Table of mean nearest-neighbour distance and density for crystals of space group R-3m that contain zinc

The following data cover 10 crystals of space group R-3m that contain zinc. Their mean nearest-neighbour distance and density were calculated with r2SCAN, using GPAW 26.7.0.

```
crystal,mean nearest-neighbour distance (Å),density (g/cm³)
Li3Zn2,2.622,3.3
Zn2BiBr,2.870,7.0
K4ZnP2,2.822,2.0
K4ZnAs2,2.901,2.4
ZnPbTe2,2.989,7.7
ZnCdTe2,2.916,7.0
Zn2PBr,2.576,5.2
YZn,3.005,5.1
HfZn3Ga3,2.756,7.8
Zn2Al3InO8,1.947,5.3
```

Of the crystals listed, YZn has the largest mean nearest-neighbour distance (3.005 Å) and Zn2Al3InO8 the smallest mean nearest-neighbour distance (1.947 Å). Within this set of crystals, the density cannot be read off from the mean nearest-neighbour distance. With mean nearest-neighbour distances of 2.870 Å and 2.901 Å, Zn2BiBr and K4ZnAs2 are hardly distinguishable by mean nearest-neighbour distance, yet the density is 7.0 g/cm³ for the one and 2.4 g/cm³ for the other.